# The maximum zone-centre phonon frequency without LO shift, heat capacity at 300 K, transverse speed of sound and entropy at 298 K of crystals of space group Cmcm

This table covers 11 crystals of space group Cmcm. The maximum zone-centre phonon frequency without LO shift, heat capacity at 300 K, transverse speed of sound and entropy at 298 K shown for each were computed with PET-OMAD-S, and the runs were done in UPET.

```
crystal  max. phonon at Γ, no LO shift (cm⁻¹)  isobaric heat capacity at 300 K (J/(K·mol of atoms))  transverse speed of sound (km/s)  entropy at 298 K (J/(K·mol of atoms))
VAlO4                                     971                                                  17.2                             4.881                                     14
VAlB                                      848                                                  18.1                             5.880                                     14
AlWB                                      743                                                  19.6                             3.735                                     19
VInO4                                     922                                                  18.6                             2.982                                     20
TiSi2                                     458                                                  21.5                             4.899                                     20
Si                                        520                                                  20.2                             4.476                                     21
CaSi                                      381                                                  23.2                             4.083                                     28
Al2Cu                                     345                                                  24.1                             2.695                                     31
HfNi                                      219                                                  24.2                             1.949                                     37
SrPd                                      150                                                  24.9                             1.797                                     46
BaPd                                      124                                                  25.2                             1.415                                     52
```

In general, crystals with a higher maximum zone-centre phonon frequency without LO shift have a lower heat capacity at 300 K, although the relation is only approximate. Compare VInO4 and VAlB. The maximum zone-centre phonon frequency without LO shift is higher for VInO4 (922 cm⁻¹ against 848 cm⁻¹), but the heat capacity at 300 K of VInO4 is higher (18.6 J/(K·mol of atoms) against 18.1 J/(K·mol of atoms)), contrary to the trend.